# Calculated maximum shift of a host atom and outward shift of the neighbours for point defects in crystals that contain titanium

We calculated maximum shift of a host atom and outward shift of the neighbours for 11 point defects in crystals that contain titanium. The runs used GFN1-xTB in tblite. Results are in the table.

<table>
<tr><th>crystal</th><th>crystal structure</th><th>defect</th><th>max. shift of a host atom (Å)</th><th>mean outward shift of neighbours (Å)</th></tr>
<tr><td>Ti2CN</td><td>R-3m</td><td>Ti vacancy (next to 6 N), cell of 31 atoms</td><td>0.1</td><td>0.13</td></tr>
<tr><td>Ti2C</td><td>Fd-3m</td><td>Ti vacancy, cell of 23 atoms</td><td>0.1</td><td>0.08</td></tr>
<tr><td>Ti3WC4</td><td>R-3m</td><td>W vacancy, cell of 31 atoms</td><td>0.0</td><td>0.02</td></tr>
<tr><td>Ti4C3N</td><td>Pm-3m</td><td>N-on-C antisite, cell of 32 atoms</td><td>0.0</td><td>0.00</td></tr>
<tr><td>Ti4CN3</td><td>Cmmm</td><td>C-on-N antisite (site 1 of 2), cell of 32 atoms</td><td>0.0</td><td>0.00</td></tr>
<tr><td>Ti</td><td>hcp</td><td>Ti vacancy, +2.4% biaxial strain in the (0001) plane, cell of 35 atoms</td><td>0.0</td><td>0.00</td></tr>
<tr><td>Ti8C5</td><td>R-3m</td><td>C vacancy (site 3 of 3), cell of 25 atoms</td><td>0.0</td><td>-0.01</td></tr>
<tr><td>HfTi3CN3</td><td>R3m</td><td>Ti-on-Hf antisite, cell of 32 atoms</td><td>0.1</td><td>-0.02</td></tr>
<tr><td>HfTi4N4</td><td>I4/m</td><td>Ti-on-Hf antisite, cell of 36 atoms</td><td>0.0</td><td>-0.03</td></tr>
<tr><td>HfTi4N5</td><td>R-3m</td><td>N vacancy (site 1 of 3), cell of 39 atoms</td><td>0.1</td><td>-0.04</td></tr>
<tr><td>TiVCN</td><td>R3m</td><td>N vacancy, cell of 27 atoms</td><td>0.1</td><td>-0.04</td></tr>
</table>

Mean outward shift of the neighbours: -0.03 Å for the 3 crystals that contain hafnium, 0.02 Å for the rest. Knowing the maximum shift of a host atom of a crystal in this table does not help predict its outward shift of the neighbours.